The table lists 10 films with (110) faces together with their electron affinity, ionisation energy and band gap, as calculated with rSCAN in VASP. All geometries come from an earlier relaxation with PBEsol.

| crystal | crystal structure | film | electron affinity (eV) | ionisation energy (eV) | band gap (eV) |
|---|---|---|---|---|---|
| SiO2(110) | I-42d | 8.8 Å | 4.35 | 8.57 | 4.228 |
| CsI(110) | CsCl type | 12.7 Å | 1.11 | 5.21 | 4.108 |
| ZnSiAs2(110) | I-42d | 7.9 Å | 4.63 | 5.36 | 0.732 |
| BN(110) | zinc blende | 5.1 Å | 3.66 | 6.81 | 3.143 |
| ScInN2(110) | P4/mmm | 9.1 Å | 3.53 | 3.96 | 0.435 |
| AgCl(110) | rock salt | 9.6 Å | 4.33 | 5.69 | 1.357 |
| SiC(110) | zinc blende | 9.2 Å, H-capped | 2.93 | 5.35 | 2.420 |
| C(110) | diamond | 22.7 Å, H-capped | 0.71 | 3.03 | 2.324 |
| Pb5Te2Se3(110) | C2/m | 8.3 Å | 3.72 | 4.88 | 1.166 |
| GaAlN2(110) | P4/mmm | 6.2 Å | 3.54 | 4.47 | 0.928 |

Where the electron affinity is larger, the ionisation energy is usually higher too. The trend does not hold for ZnSiAs2(110) compared with BN(110). With 4.63 eV against 3.66 eV, ZnSiAs2(110) has the larger electron affinity, but its ionisation energy of 5.36 eV is lower than that of BN(110), which is 6.81 eV.